**Maximum zone-centre phonon frequency without LO shift and elastic constant C44 of crystals that contain titanium, calculated**

The table gives maximum zone-centre phonon frequency without LO shift and elastic constant C44 of 15 crystals that contain titanium. These are calculated values, obtained with MACE-MPA-0 in MACE 0.3.16. Mean atomic mass comes from the chemical formula, not from the calculations.

| crystal | mean atomic mass (u) | max. phonon at Γ, no LO shift (cm⁻¹) | C44 (GPa) |
|---|---|---|---|
| YZr2Ti (P3m1) | 79.81 | 156 | 27 |
| ScTi6Nb (P-6m2) | 53.13 | 210 | 31 |
| MgTiNi2Bi2 (R3m) | 101.25 | 204 | 40 |
| TiTaCo (P3m1) | 95.92 | 186 | 53 |
| Sr2TiBiO6 (P4/mmm) | 52.81 | 702 | 53 |
| Ti2ZnPd (P4/mmm) | 66.88 | 211 | 60 |
| HfTiSiGeO8 (I-4m2) | 37.92 | 984 | 71 |
| TiCuRuW (P4mm) | 99.08 | 224 | 86 |
| TiNbCo8W2 (R3m) | 81.66 | 354 | 87 |
| Ba2ZrTiO6 (Fm-3m) | 50.97 | 737 | 91 |
| Ti2Al3Co (P4mm) | 39.27 | 373 | 93 |
| SrTi2SnO6 (Fm-3m) | 39.81 | 797 | 97 |
| BaTi2SnO6 (Fm-3m) | 44.78 | 745 | 102 |
| TiCrC2 (P4/mmm) | 30.97 | 550 | 138 |
| Ti4VCN4 (R3m) | 31.04 | 594 | 181 |

The maximum zone-centre phonon frequency without LO shift of HfTiSiGeO8 is the highest in the set (984 cm⁻¹). The maximum zone-centre phonon frequency without LO shift of YZr2Ti is the lowest (156 cm⁻¹). The trend is negative. Crystals whose maximum zone-centre phonon frequency without LO shift is higher usually show a lower mean atomic mass. The trend fails for SrTi2SnO6 and TiCrC2. Of the two, SrTi2SnO6 has the higher maximum zone-centre phonon frequency without LO shift, at 797 cm⁻¹ against 550 cm⁻¹. Yet its mean atomic mass of 39.81 u is higher than the 30.97 u of TiCrC2. Sr2TiBiO6 and Ti2Al3Co are another exception. Sr2TiBiO6 has the higher maximum zone-centre phonon frequency without LO shift (702 cm⁻¹ against 373 cm⁻¹), but its mean atomic mass is higher (52.81 u against 39.27 u). For crystals that contain oxygen (5 of them), the average maximum zone-centre phonon frequency without LO shift is 793 cm⁻¹. For the others it is 306 cm⁻¹.